**Density and mean nearest-neighbour distance across crystals that contain indium**

For 13 crystals that contain indium I calculated the density and mean nearest-neighbour distance with PET-MAD-S 1.6, using UPET. The results are in the table below. The mean atomic mass needs no calculation and follows directly from each formula.

| crystal | structure | density (g/cm³) | mean nearest-neighbour distance (Å) | mean atomic mass (u) |
|---|---|---|---|---|
| MgInB2C2 | Pmm2 | 4.41 | 1.9114 | 30.79 |
| Sc8AlInN10 | P2/m | 4.80 | 2.2008 | 32.08 |
| Sc2GaInN4 | P2/m | 6.16 | 2.2169 | 41.31 |
| InAlN2 | I-42d | 5.54 | 1.9656 | 42.45 |
| In4SeSO4 | Pmmm | 6.08 | 2.2540 | 63.43 |
| InF | rock salt | 5.37 | 2.7457 | 66.91 |
| GaIn2AsN2 | P3m1 | 6.35 | 2.1504 | 67.05 |
| Al3In3Sb2AsP3 | Pmm2 | 4.45 | 2.5048 | 69.73 |
| Ga4In4As3P5 | Cm | 4.86 | 2.4426 | 69.86 |
| AlIn3As4 | R3m | 5.17 | 2.5660 | 83.89 |
| ZnInNiBi | P3m1 | 9.18 | 2.5760 | 111.97 |
| In3AuSn | Cm | 8.92 | 3.0231 | 132.03 |
| InTlTe2 | I4/mcm | 7.00 | 3.0387 | 143.60 |

I see a general tendency for a higher mean atomic mass to go with a larger mean nearest-neighbour distance. One case against the trend: for Ga4In4As3P5 the mean atomic mass is 69.86 u and the mean nearest-neighbour distance is 2.4426 Å, for InF the mean atomic mass is 66.91 u and the mean nearest-neighbour distance is 2.7457 Å. The higher mean atomic mass here comes with the smaller mean nearest-neighbour distance. InAlN2 and Sc8AlInN10 likewise do not fit. Of the two, InAlN2 has the higher mean atomic mass, 42.45 u as opposed to 32.08 u, yet I get a mean nearest-neighbour distance of 1.9656 Å for InAlN2, which is smaller than the 2.2008 Å of Sc8AlInN10.